Crystals that contain chlorine: net spin moments per atom

Here you find calculated net spin moments per atom for 9 crystals that contain chlorine. The method is r2SCAN+rVV10, and the program is VASP 6.6.1. Before these calculations, the structures were relaxed with a different method, rev-vdW-DF2. The column with mean atomic mass is not a result of the calculations. It follows directly from the formula.

```
crystal	mean atomic mass (u)	net moment per atom (μB)
MnCdCl4 (P2/m)	52	0.833
CrCl3 (R-3)	40	0.750
CrClO (Pmmn)	34	1.000
CrFeCl4 (Cm)	42	1.323
FeCl2 (R-3m)	42	1.333
MnCl2 (R-3m)	42	0.000
MnCl2 (C2/m)	42	0.000
VCrCl2O2 (Pmm2)	34	0.833
Cr2TeCl2O (Pmm2)	53	1.091
```

Split the table into two groups. The 3 crystals that contain manganese have a mean net spin moment per atom of 0.278 μB. The rest have a mean of 1.055 μB. The net spin moment per atom does not tell you much about the mean atomic mass here. We see no clear trend.